## Films with (010) faces that contain carbon: mean nearest-neighbour distance, surface energy and work function

Mean nearest-neighbour distance, surface energy and work function, calculated with r2SCAN in VASP, for 8 films with (010) faces that contain carbon. Values are below.

```
crystal        crystal structure    film  mean nearest-neighbour distance (Å)  surface energy (J/m²)  work function (eV)
Hf4CN(010)                  Cmmm  11.3 Å                                 2.22                   2.35               3.498
Hf3Ti2C5(010)               Immm   6.8 Å                                 2.21                   1.81               4.016
HfTaNbC3(010)               Imm2   6.7 Å                                 2.19                   1.65               3.264
HfTi2CN2(010)               Imm2   8.7 Å                                 2.09                   1.59               2.895
WMo2C3(010)                   Cm   4.3 Å                                 2.07                   3.72               4.367
Ta3CN2(010)                 Amm2   4.5 Å                                 2.00                   3.70               4.597
YNiC2(010)                  Amm2   4.5 Å                                 1.76                   2.23               4.021
Si2GeC5(010)                  Cm   4.5 Å                                 1.64                   2.53               5.263
```

For surface energy, WMo2C3(010) is at the top with 3.72 J/m² and HfTi2CN2(010) at the bottom with 1.59 J/m². Sorting by work function roughly sorts by surface energy too. A larger work function mostly goes with a higher surface energy. One case that does not fit: Si2GeC5(010) against WMo2C3(010). The work function of Si2GeC5(010) is larger (5.263 eV against 4.367 eV). Its surface energy is lower (2.53 J/m² against 3.72 J/m²). Split the table. The 4 crystals that contain hafnium have a mean surface energy of 1.85 J/m². The remaining ones have 3.04 J/m².